### The density, formation energy and mean nearest-neighbour distance of crystals of space group P-62m from calculation

The following table gives 9 crystals of space group P-62m together with their density, formation energy and mean nearest-neighbour distance, as obtained from SCAN calculations run in VASP. The mean atomic mass, by contrast, is not a result of the calculations. It can be found from the formula.

| crystal | mean atomic mass (u) | density (g/cm³) | formation energy (eV/atom) | mean nearest-neighbour distance (Å) |
|---|---|---|---|---|
| TaN | 97.48 | 14.357 | -1.3059 | 2.075 |
| LiY3Te2S3 | 69.45 | 2.995 | -1.5492 | 2.547 |
| Mg4AsBr3Cl2 | 48.28 | 3.059 | -1.5356 | 2.555 |
| Mg4AsBr5 | 57.17 | 3.323 | -1.4274 | 2.594 |
| Nb6As5P | 80.25 | 7.717 | -0.7872 | 2.594 |
| Sc3Al3Ga2Ni | 45.99 | 4.532 | -0.7730 | 2.607 |
| Sc3Al3Ga2Ir | 60.83 | 5.806 | -0.9296 | 2.649 |
| Sc3Al3Ga2Ru | 50.70 | 4.825 | -0.7649 | 2.649 |
| Hf6FeSb2 | 152.26 | 12.693 | -0.4550 | 2.762 |

Crystals with a higher formation energy tend to have a larger mean nearest-neighbour distance as well, although the trend is not strict. TaN and Mg4AsBr3Cl2 are an example that does not fit. Although the formation energy of TaN is higher (-1.3059 eV/atom, versus -1.5356 eV/atom for Mg4AsBr3Cl2), its mean nearest-neighbour distance is smaller (2.075 Å, versus 2.555 Å). The mean nearest-neighbour distance ranges from 2.075 Å for TaN up to 2.762 Å for Hf6FeSb2.

These results do not show that every crystal listed can be made. Some of them have so far existed only on paper.